### Calculated band gaps for crystals that contain arsenic

Using r2SCAN in VASP 6.6.1, the band gaps were calculated for 8 crystals that contain arsenic, and the results are tabulated below. The geometries used were relaxed with PBEsol in advance. The mean atomic mass column follows directly from each formula and was not calculated. Such calculations cannot confirm that all of these crystals can be made. Some have so far existed only on paper.

<table>
<tr><th>crystal</th><th>structure</th><th>band gap (eV)</th><th>mean atomic mass (u)</th></tr>
<tr><td>GaIn3Sb2As2</td><td>Pmm2</td><td>0.00</td><td>100.94</td></tr>
<tr><td>PtAs</td><td>NiAs type</td><td>0.00</td><td>135.00</td></tr>
<tr><td>GaIn2As2P</td><td>Immm</td><td>0.00</td><td>80.03</td></tr>
<tr><td>Ta2NbAs2P</td><td>Pm</td><td>0.00</td><td>105.94</td></tr>
<tr><td>Ga2In4Sb2AsP3</td><td>Cm</td><td>0.23</td><td>84.17</td></tr>
<tr><td>AlGaIn2SbAs3</td><td>Pmm2</td><td>0.62</td><td>84.11</td></tr>
<tr><td>KCdAs</td><td>P4/nmm</td><td>0.68</td><td>75.48</td></tr>
<tr><td>Al3InAs3N</td><td>Cm</td><td>0.85</td><td>54.32</td></tr>
</table>

Ga2In4Sb2AsP3 (84.17 u) and AlGaIn2SbAs3 (84.11 u) differ little in mean atomic mass. Their band gap, however, is 0.23 eV and 0.62 eV respectively. The mean atomic mass and the band gap broadly run in opposite directions: crystals with a higher mean atomic mass generally have a smaller band gap. Compare Ga2In4Sb2AsP3 with GaIn2As2P: the mean atomic mass is 84.17 u against 80.03 u, so higher for Ga2In4Sb2AsP3, while the band gap of Ga2In4Sb2AsP3 is larger, 0.23 eV against 0.00 eV. Averaged over the 3 crystals that contain phosphorus, the band gap is 0.08 eV. The remaining crystals average 0.43 eV.